Crystals that contain strontium compared by net spin moment per atom, volume per atom and formation energy

Below are net spin moment per atom, volume per atom and formation energy of 7 crystals that contain strontium. None of the values is measured. They were computed in VASP with PBE+U. The formula determines the mean atomic mass. No calculation was involved.

| crystal | net moment per atom (μB) | mean atomic mass (u) | volume per atom (Å³) | formation energy (eV/atom) |
|---|---|---|---|---|
| SrEuSn3 (Pnna) | 1.45 | 119.14 | 34.78 | -0.493 |
| SrVF5 (C2/c) | 0.00 | 33.36 | 16.83 | -3.691 |
| Sr4MnSn3O12 (P4/mmm) | 0.17 | 47.68 | 13.44 | -2.544 |
| Sr3Fe2WO9 (P6_3/mmc) | 0.00 | 46.83 | 13.11 | -2.557 |
| SrMn3Sn4O12 (Im-3) | 0.25 | 45.96 | 12.53 | -2.177 |
| SrMnB2O6 (R-3) | 0.30 | 26.02 | 11.30 | -2.718 |
| Sr2VPO6 (I4/mmm) | 0.00 | 35.32 | 11.04 | -2.850 |

- Sorting by net spin moment per atom roughly sorts by formation energy too. The crystals with a larger net spin moment per atom mostly show a higher formation energy.
- Compare SrMnB2O6 with Sr4MnSn3O12. The net spin moment per atom of SrMnB2O6 is larger, at 0.30 μB against 0.17 μB. The formation energy of SrMnB2O6 is lower, at -2.718 eV/atom against -2.544 eV/atom. This breaks the trend.
- Mean net spin moment per atom: 0.62 μB for the 3 crystals that contain tin, 0.07 μB for all others.

Whether each crystal can be made is not shown here. Some are purely hypothetical.